Films with (11-20) faces: electron affinity, ionisation energy and minimum direct gap

14 films with (11-20) faces with their electron affinity, ionisation energy and minimum direct gap, calculated with HSE06@PBE in GPAW. Prior structure relaxation: PBEsol.

| crystal | crystal structure | film | electron affinity (eV) | ionisation energy (eV) | minimum direct gap (eV) |
|---|---|---|---|---|---|
| MgZnSe2(11-20) | P3m1 | 4.1 Å | 3.05 | 6.92 | 3.87 |
| Tl3AsSe3(11-20) | R3m | 14.6 Å | 3.61 | 4.95 | 1.34 |
| CaMg2Bi2(11-20) | P-3m1 | 4.7 Å | 3.07 | 4.76 | 1.69 |
| MgZnO2(11-20) | R3m | 6.5 Å | 3.27 | 7.07 | 3.88 |
| CdSe(11-20) | wurtzite | 8.6 Å | 4.00 | 6.37 | 2.37 |
| CsBrF6(11-20) | R-3 | 11.9 Å | 3.94 | 9.12 | 5.18 |
| Si5Ge(11-20) | P3m1 | 3.9 Å, H-capped | 2.64 | 5.49 | 2.84 |
| CdHgS2(11-20) | R3m | 6.2 Å | 4.14 | 6.30 | 2.16 |
| Si(11-20) | P6_3/mmc | 7.7 Å, H-capped | 2.96 | 5.29 | 2.63 |
| BaCaS2(11-20) | R-3m | 4.2 Å | 1.50 | 5.12 | 3.62 |
| Zn2Cd2S3O(11-20) | – | 8 Å, O at the surface | 3.80 | 6.76 | 2.96 |
| Li2NbBiO6(11-20) | R-3 | 5.2 Å | 5.32 | 7.98 | 2.68 |
| GaAlAs2(11-20) | R3m | 14.0 Å | 4.09 | 5.48 | 1.80 |
| CdS(11-20) | wurtzite | 12.4 Å | 4.15 | 6.73 | 2.58 |

Where minimum direct gap is larger, ionisation energy is mostly higher as well. Against the trend, BaCaS2(11-20) has a larger minimum direct gap than CdSe(11-20), 3.62 eV against 2.37 eV, while its ionisation energy of 5.12 eV is lower than the 6.37 eV of CdSe(11-20). Ionisation energy ranges from 4.76 eV for CaMg2Bi2(11-20) to 9.12 eV for CsBrF6(11-20).